Calculations with r2SCAN+SOC in the unnamed code were carried out for 10 point defects in crystals that contain indium, and the resulting density of states near the Fermi level, distance to the site's neighbours and substitution energy are tabulated below.

| crystal | crystal structure | defect | DOS within 0.4 eV of the Fermi level (states/eV per atom) | mean distance to neighbours (Å) | substitution energy (eV) |
|---|---|---|---|---|---|
| Ti2InN | P6_3/mmc | Ga-doped, cell of 32 atoms | 0.493 | 2.99 | -0.3 |
| InNi | CsCl type | Al-doped, cell of 32 atoms | 0.459 | 2.56 | -0.8 |
| Ti3In | P6_3/mmc | Cd-doped, cell of 24 atoms | 1.170 | 2.94 | 1.0 |
| InMo6As | Pm-3 | Ga-doped, cell of 32 atoms | 0.499 | 2.75 | -1.5 |
| Sc9ZrIn2 | P4/mmm | Hf-doped, cell of 24 atoms | 1.278 | 3.20 | 0.0 |
| In2Pt | antifluorite | Ga-doped, cell of 24 atoms | 0.408 | 2.68 | 0.2 |
| InRh | CsCl type | Mg-doped, cell of 32 atoms | 0.438 | 2.78 | -0.7 |
| InNi3Sn2 | P6/mmm | Pb-doped, cell of 36 atoms | 0.432 | 2.66 | 0.8 |
| In2Ni3Se2 | R-3m | Te-doped, cell of 28 atoms | 0.481 | 2.42 | 0.9 |
| Zr6In2Co | P-62m | Sc-doped, cell of 27 atoms | 1.044 | 3.23 | -0.2 |

The distance to the site's neighbours and the substitution energy appear to vary independently of each other in this set. The substitution energy ranges from -1.5 eV for Ga-doped InMo6As to 1.0 eV for Cd-doped Ti3In.